Take 6 crystals of space group I4mm. Their net spin moment per atom, density and volume per atom were worked out with PBE in Quantum ESPRESSO 7.5, and that is what the table shows. The mean atomic mass isn't a result of the calculations. It follows directly from the formula.

```
crystal	mean atomic mass (u)	net moment per atom (μB)	density (g/cm³)	volume per atom (Å³)
Mn2Ag3Pd3	94.09	1.099	9.717	16.1
HfMoPb3O7	84.00	0.136	9.385	14.9
Sr3HfMoO7	54.11	0.048	6.267	14.3
FeCoPd	73.73	1.655	9.407	13.0
NaLaVO4	39.55	0.118	5.216	12.6
NaLuVO4	44.70	0.117	6.523	11.4
```

There is a tendency here: where the net spin moment per atom is larger, the density is usually higher too. An exception is FeCoPd: its net spin moment per atom is larger than that of Mn2Ag3Pd3 (1.655 μB against 1.099 μB), yet its density is lower (9.407 g/cm³ against 9.717 g/cm³). Of all the crystals here, the net spin moment per atom is largest for FeCoPd (1.655 μB) and smallest for Sr3HfMoO7 (0.048 μB).